## Exercise on crystals that contain aluminium: formation energy and volume per atom

Using UPET 0.3.1 at the PET-MAD-S 1.6 level, we computed the formation energy and volume per atom of 9 crystals that contain aluminium. The table collects these results.

| crystal | structure | formation energy (eV/atom) | volume per atom (Å³) |
|---|---|---|---|
| Ti4Al2CN | P-3m1 | −1.066 | 13.526 |
| Y2ScAlGa4N8 | C2/m | −0.946 | 11.013 |
| GaAlP2 | R3m | −0.630 | 20.388 |
| Al2GaInP4 | Cm | −0.576 | 21.657 |
| Al2GaInP4 | Amm2 | −0.570 | 21.691 |
| Ti3AlB | Pm-3m | −0.413 | 15.481 |
| Al2Ga3Sb2As3 | Imm2 | −0.392 | 25.177 |
| LiAlH4 | P-43m | −0.110 | 10.835 |
| AlBSbN | P3m1 | −0.085 | 14.982 |

Sorting the crystals by volume per atom does not bring any order into the formation energy. Of the crystals in the table, Al2Ga3Sb2As3 has the largest volume per atom, 25.177 Å³, and LiAlH4 has the smallest, 10.835 Å³.

A calculation like this cannot show that a crystal can be made, and some of the crystals listed have so far existed only on paper.